**Calculated Poisson's ratio, longitudinal speed of sound and Debye temperature for crystals of three elements**

We calculated the Poisson's ratio, longitudinal speed of sound and Debye temperature of 14 crystals of three elements with PBE+U, using SIESTA 5.4.2, and list them in the table. The mean atomic mass listed here follows from the formula and is not an outcome of the calculations.

| crystal | structure | Poisson's ratio | longitudinal speed of sound (km/s) | mean atomic mass (u) | elastic Debye temperature (K) |
|---|---|---|---|---|---|
| MgTiO3 | cubic perovskite | 0.2844 | 9.2 | 24.0 | 742 |
| TiSiO4 | F-43m | 0.3946 | 8.8 | 23.3 | 444 |
| SrTiO3 | cubic perovskite | 0.2253 | 8.0 | 36.7 | 679 |
| MnCO3 | R-3c | 0.3115 | 6.7 | 23.0 | 531 |
| ZrNiF6 | Fm-3m | 0.3281 | 6.5 | 33.0 | 434 |
| SrHfO3 | cubic perovskite | 0.2443 | 6.4 | 62.8 | 506 |
| ZrZnF6 | Fm-3m | 0.3455 | 6.2 | 33.8 | 397 |
| PbTiO3 | cubic perovskite | 0.2709 | 6.2 | 60.6 | 495 |
| HfNF | half-Heusler | 0.3271 | 6.0 | 70.5 | 450 |
| CdCO3 | R-3c | 0.3456 | 5.5 | 34.5 | 391 |
| CsMgF3 | cubic perovskite | 0.2530 | 5.0 | 42.8 | 383 |
| CsMnF3 | cubic perovskite | 0.2871 | 4.8 | 49.0 | 342 |
| CsCaF3 | cubic perovskite | 0.2796 | 4.7 | 46.0 | 322 |
| CsCdF3 | cubic perovskite | 0.3046 | 4.4 | 60.5 | 292 |

On the whole, the longitudinal speed of sound is higher where the Debye temperature is higher, although the rule is not strict. Not every pair fits, however. Compared with TiSiO4, SrHfO3 has the higher Debye temperature, 506 K against 444 K, and still its longitudinal speed of sound of 6.4 km/s is lower than the 8.8 km/s of TiSiO4. PbTiO3 and ZrNiF6 likewise break the trend: PbTiO3 has the higher Debye temperature (495 K against 434 K), yet its longitudinal speed of sound of 6.2 km/s is lower than the 6.5 km/s found for ZrNiF6.